## Computed change in volume per atom and distance to the site's neighbours for a set of point defects in crystals that contain carbon

Below are 8 point defects in crystals that contain carbon with their change in volume per atom and distance to the site's neighbours. All values were calculated with MACE-MPA-0 using MACE.

| crystal | crystal structure | defect | change in volume (%) | mean distance to neighbours (Å) |
|---|---|---|---|---|
| La3InC | Pm-3m | 12.5% S | 2.607 | 2.780 |
| MoSiC | I4mm | Al-doped, cell of 27 atoms | 2.472 | 2.489 |
| TaVC2 | R-3m | 14.3% W | 1.143 | 2.152 |
| Ti5Nb2C3N4 | R3m | 25% O | 0.839 | 2.248 |
| TaNbCN | P3m1 | 11.1% O, −0.5% biaxial strain in the (0001) plane | 0.265 | 2.292 |
| KCSN | Pbcm | O-doped, cell of 32 atoms | 0.091 | 1.185 |
| ZrTiCN | R3m | Hf-doped, cell of 28 atoms | -0.335 | 2.268 |
| Ba3C | P6_3/mcm | 5.56% Zr | -4.461 | 2.054 |

Where the change in volume per atom is larger, the distance to the site's neighbours is mostly larger too. The tendency fails for TaVC2 with 14.3% W and TaNbCN with 11.1% O. Although TaVC2 with 14.3% W has the larger change in volume per atom (1.143 % against 0.265 %), its distance to the site's neighbours is smaller (2.152 Å against 2.292 Å). Change in volume per atom ranges from -4.461 % for Ba3C with 5.56% Zr to 2.607 % for La3InC with 12.5% S.